For 9 films that contain iron the calculated surface energy and mean nearest-neighbour distance are given below. The calculations used PET-OMat-S and were run in UPET.

| crystal | crystal structure | film | surface energy (J/m²) | mean nearest-neighbour distance (Å) |
|---|---|---|---|---|
| Fe3Co(010) | Cmmm | 5.9 Å | 2.44 | 2.4291 |
| FeCo(11-20) | R-3m | 5.0 Å | 2.41 | 2.4029 |
| CrFe2(10-10) | P-3m1 | 13.7 Å | 2.86 | 2.4028 |
| Fe5Co4Ni(110) | P4/mmm | 4.0 Å | 2.14 | 2.3743 |
| Fe3Ni2(0001) | R-3m | 8.1 Å | 2.22 | 2.3473 |
| FeP2(010) | Pnnm | 16.9 Å | 1.67 | 2.2270 |
| CrFeBP(100) | Pmn2_1 | 3.4 Å | 1.56 | 2.0449 |
| FeCo2NiB2(110) | Fmm2 | 7.2 Å | 2.43 | 2.0275 |
| Ta2FeO6(100) | P4_2/mnm | 7.2 Å | 0.93 | 1.9282 |

The mean nearest-neighbour distance is largest for Fe3Co(010), with 2.4291 Å, and smallest for Ta2FeO6(100), with 1.9282 Å. On the whole, the mean nearest-neighbour distance rises with the surface energy: where the surface energy is higher, the mean nearest-neighbour distance is mostly larger too. Compare FeCo2NiB2(110) and Fe5Co4Ni(110): surface energy 2.43 J/m² and 2.14 J/m², mean nearest-neighbour distance 2.0275 Å and 2.3743 Å. Here the crystal with the higher surface energy has the smaller mean nearest-neighbour distance, against the trend.